Crystals of three elements: volume per atom, basal-plane product of resistivity and mean free path, Fermi velocity and c-axis Drude plasma energy

Listed here are 10 crystals of three elements with their volume per atom, basal-plane product of resistivity and mean free path, Fermi velocity and c-axis Drude plasma energy. The values come from calculations with r2SCAN, run in the unnamed plane-wave code.

| crystal | structure | volume per atom (Å³) | basal-plane product of resistivity and mean free path (×10⁻¹⁶ Ω m²) | mean Fermi velocity (×10⁵ m/s) | c-axis Drude plasma energy (eV) |
|---|---|---|---|---|---|
| HfNbSi2 | R-3m | 17.9 | 12.60 | 4.16 | 3.698 |
| Cu2AgSb | P-6m2 | 17.8 | 8.80 | 8.57 | 7.514 |
| ZrMoSi2 | R-3m | 17.4 | 12.25 | 3.70 | 2.445 |
| Al2AsP | R-3m | 17.1 | 15.19 | 6.89 | 4.682 |
| InNiAu2 | P4/mmm | 16.4 | 9.07 | 5.60 | 4.949 |
| Ti2GaMo | P4/mmm | 15.7 | 10.77 | 3.86 | 3.545 |
| Nb2GaC | R3m | 14.4 | 9.83 | 4.98 | 2.437 |
| ZrWN | P3m1 | 13.9 | 13.65 | 6.30 | 5.501 |
| WSiC | I4mm | 12.6 | 6.46 | 5.02 | 4.951 |
| AlWC2 | P3m1 | 12.6 | 17.88 | 3.20 | 3.574 |

The c-axis Drude plasma energy ranges from 2.437 eV for Nb2GaC to 7.514 eV for Cu2AgSb. Crystals with a higher c-axis Drude plasma energy tend to have a higher Fermi velocity as well. Against the trend, AlWC2 combines a higher c-axis Drude plasma energy than Nb2GaC (3.574 eV versus 2.437 eV) with a lower Fermi velocity (3.20 ×10⁵ m/s versus 4.98 ×10⁵ m/s). Likewise, WSiC has a higher c-axis Drude plasma energy than Al2AsP (4.951 eV compared with 4.682 eV), while its Fermi velocity is lower, at 5.02 ×10⁵ m/s against 6.89 ×10⁵ m/s.